The numbers below are calculated, not measured. They give density and mean nearest-neighbour distance for 8 crystals of space group P6/mmm, from PET-OMAD-S runs in UPET 0.3.1. I didn't calculate the mean atomic mass. It's taken from the formula of each crystal.

\begin{tabular}{lrrr}
\hline
crystal & density (g/cm³) & mean atomic mass (u) & mean nearest-neighbour distance (Å) \\
\hline
ReSeO6 & 5.292 & 45 & 1.857 \\
MoO3 & 4.006 & 36 & 1.897 \\
NaW3O9 & 6.598 & 55 & 1.973 \\
HfTa3B8 & 12.183 & 67 & 1.995 \\
KAs4IO6 & 4.137 & 47 & 2.095 \\
ZrCo6Ge6 & 8.832 & 68 & 2.426 \\
YRu3Si2 & 7.915 & 75 & 2.533 \\
LaGe2 & 6.731 & 95 & 2.781 \\
\hline
\end{tabular}

The mean nearest-neighbour distance ranges from 1.857 Å for ReSeO6 to 2.781 Å for LaGe2. If you sort by mean nearest-neighbour distance, the mean atomic mass mostly rises along with it. A larger mean nearest-neighbour distance tends to mean a higher mean atomic mass. Compare MoO3 with ReSeO6. MoO3 has a larger mean nearest-neighbour distance (1.897 Å against 1.857 Å). Its mean atomic mass, though, is lower: 36 u against 45 u.